For 6 crystals of the NiAs type, volume per atom, Debye temperature, lattice parameter c and shear modulus were computed using SevenNet-l3i5 in SevenNet 0.13.0, and the results are collected below.

```
crystal  volume per atom (Å³)  elastic Debye temperature (K)   c (Å)  shear modulus (GPa)
ScN                      11.8                         756.08  5.5329               112.38
TaAs                     17.6                         323.98  7.0196                77.48
CuIr                     13.6                         304.12  8.6575                73.15
CoAs                     13.8                         372.78  5.0353                57.57
InP                      21.7                         189.70  6.6032                13.72
SiSn                     23.1                         181.18  6.9557                12.42
```

A higher shear modulus tends to come with a smaller volume per atom in this set. Compare TaAs with CuIr. The shear modulus of TaAs is 77.48 GPa, that of CuIr 73.15 GPa, and yet the volume per atom of TaAs (17.6 Å³) is larger than that of CuIr (13.6 Å³).